Films with (11-20) faces that contain tin: surface energy relative to the bulk and H2, electron affinity, band gap and ionisation energy

Below are the surface energy relative to the bulk and H2, electron affinity, band gap and ionisation energy of 7 films with (11-20) faces that contain tin. All values were calculated with PBEsol in GPAW.

```
crystal          crystal structure             film  surface energy against bulk and H2 (J/m²)  electron affinity (eV)  band gap (eV)  ionisation energy (eV)
SiGe4Sn(11-20)                P3m1  8.2 Å, H-capped                                       0.29                    3.56            0.9                     4.5
Si3Ge2Sn(11-20)               P3m1  8.0 Å, H-capped                                       0.18                    3.51            1.1                     4.6
Ge5Sn(11-20)                  P3m1  4.1 Å, H-capped                                       0.34                    3.23            1.7                     4.9
Si5Sn(11-20)                  P3m1  4.0 Å, H-capped                                       0.15                    3.05            2.0                     5.0
SiGeSn2(11-20)                P3m1  4.2 Å, H-capped                                       0.22                    3.08            2.2                     5.3
GeSn(11-20)               wurtzite  4.3 Å, H-capped                                       0.41                    2.97            2.4                     5.3
Ge3Sn(11-20)                  P3m1  4.2 Å, H-capped                                       0.35                    2.85            2.5                     5.3
```

As a tendency, the band gap decreases as the electron affinity increases, so crystals with a larger electron affinity mostly show a smaller band gap. The tendency does not hold for SiGeSn2(11-20) and Si5Sn(11-20). Although the electron affinity of SiGeSn2(11-20) is larger (3.08 eV against 3.05 eV), its band gap is larger (2.2 eV against 2.0 eV). Among these crystals, the band gap is largest for Ge3Sn(11-20) (2.5 eV) and smallest for SiGe4Sn(11-20) (0.9 eV).